# Volume per atom and density calculated for crystals that contain gallium

Using UPET, we computed the volume per atom and density of 8 crystals that contain gallium at the PET-OMAD-S level. The results are listed in the table. The column for the mean atomic mass contains values derived from the chemical formulae, not from the calculations.

```
crystal     structure  volume per atom (Å³)  mean atomic mass (u)  density (g/cm³)
LuAlGaInO6         Cm                 11.26                  48.2             7.11
GaIn3O6            R3                 11.93                  51.0             7.10
Ga3Ni2Ru        P-3m1                 12.44                  71.3             9.51
GaInN2         Pna2_1                 13.30                  53.1             6.64
MgScGaSnN4         Pm                 13.34                  39.2             4.88
Al5Ga            C2/m                 16.28                  34.1             3.48
LiGaS2         Pna2_1                 19.76                  35.2             2.96
GaInSbAs         Ima2                 28.38                  95.3             5.58
```

Values of the volume per atom span the interval between 11.26 Å³, found for LuAlGaInO6, and 28.38 Å³, found for GaInSbAs. In general, the volume per atom decreases as the density increases, so that a higher density mostly goes with a smaller volume per atom. This trend is not without exceptions. GaInSbAs has a higher density than Al5Ga (5.58 g/cm³ against 3.48 g/cm³), yet its volume per atom is larger (28.38 Å³ against 16.28 Å³). The comparison between GaInSbAs and Al5Ga is settled by atomic mass. With a mean of 95.3 u against 34.1 u, the atoms of GaInSbAs are heavier, so that GaInSbAs is the denser crystal even though each atom takes up more room, since density is mean atomic mass over volume per atom.